VASP 6.6.1 was used to calculate the formation energy and mean nearest-neighbour distance of 17 crystals that contain vanadium with BEEF-vdW, and the results were entered in the table. The mean atomic mass was not a calculated result. It followed directly from the chemical formula.

| crystal | mean atomic mass (u) | formation energy (eV/atom) | mean nearest-neighbour distance (Å) |
|---|---|---|---|
| VIr2W (Imma) | 154.81 | -0.3198 | 2.5910 |
| V3Ir4W (Imm2) | 138.19 | -0.4189 | 2.5354 |
| Ta3VC4 (Pm-3m) | 80.23 | -0.5611 | 2.2098 |
| VMo (CsCl type) | 73.45 | -0.1204 | 2.6633 |
| V3Pd2 (I4/mmm) | 73.13 | -0.1969 | 2.5886 |
| VMoGe4 (Cmme) | 72.90 | -0.0901 | 2.6763 |
| VMoSiGe3 (Cm) | 65.48 | -0.1504 | 2.6373 |
| TaNbVN3 (P-6) | 61.14 | -1.0029 | 2.0652 |
| HfV2C3 (P-3m1) | 52.73 | -0.5743 | 2.1429 |
| V2Mo2Si7Ge (Cm) | 46.92 | -0.3803 | 2.5827 |
| TaVO5 (P-1) | 44.56 | -2.5348 | 1.8046 |
| VInO4 (P2/c) | 38.29 | -2.0047 | 1.8548 |
| VP2 (C2/m) | 37.63 | -0.5876 | 2.3739 |
| TiV2Si6 (C222) | 35.36 | -0.4861 | 2.5002 |
| TaV3O10 (P1) | 35.27 | -2.3956 | 1.7519 |
| V3CN2 (Immm) | 32.14 | -0.7778 | 2.0376 |
| V2O5 (C2/c) | 25.98 | -2.2419 | 1.7052 |

Crystals with a higher formation energy tended to have a larger mean nearest-neighbour distance as well. Not every crystal followed this tendency. V2O5, with a formation energy of -2.2419 eV/atom, had a higher formation energy than TaVO5 (-2.5348 eV/atom), yet its mean nearest-neighbour distance of 1.7052 Å was smaller than the 1.8046 Å of TaVO5. The 4 crystals that contain oxygen had a mean formation energy of -2.2942 eV/atom, the others a mean of -0.4359 eV/atom.